This report covers 10 crystals of two elements. Their elastic constant C12, elastic constant C13 and density were obtained from PET-MAD-S 1.6 calculations carried out with UPET.

| crystal | structure | C12 (GPa) | C13 (GPa) | density (g/cm³) |
|---|---|---|---|---|
| CO2 | P4_12_12 | 27.9 | 66.1 | 3.267 |
| TiCu | WC type | 166.0 | 108.7 | 6.591 |
| Li5As | R32 | 27.4 | 15.5 | 1.842 |
| Sn3As4 | P6_3/m | 28.7 | 24.3 | 4.716 |
| Hf3Ru2 | P6_3/m | 129.1 | 114.2 | 12.580 |
| GaAs | P4/mmm | 41.1 | 43.2 | 6.080 |
| GaBi | P4/mmm | 45.4 | 40.0 | 8.863 |
| Au5Sn | R32 | 100.0 | 96.6 | 16.403 |
| Al2Mo | I4/mmm | 189.9 | 115.7 | 5.510 |
| NbO2 | rutile | 260.4 | 171.2 | 5.863 |

Most crystals with a higher elastic constant C13 also show a higher elastic constant C12, but this holds as a tendency rather than a rule. An example that breaks the trend is CO2, which has a higher elastic constant C13 than GaBi (66.1 GPa and 40.0 GPa) but an elastic constant C12 that is lower (27.9 GPa and 45.4 GPa).

Of the crystals in the table, 3 contain arsenic. Their mean elastic constant C12 is 32.4 GPa, while the others have a mean of 131.2 GPa. Sorted from the highest elastic constant C12 to the lowest elastic constant C12, the list starts with NbO2 at 260.4 GPa and ends with Li5As at 27.4 GPa.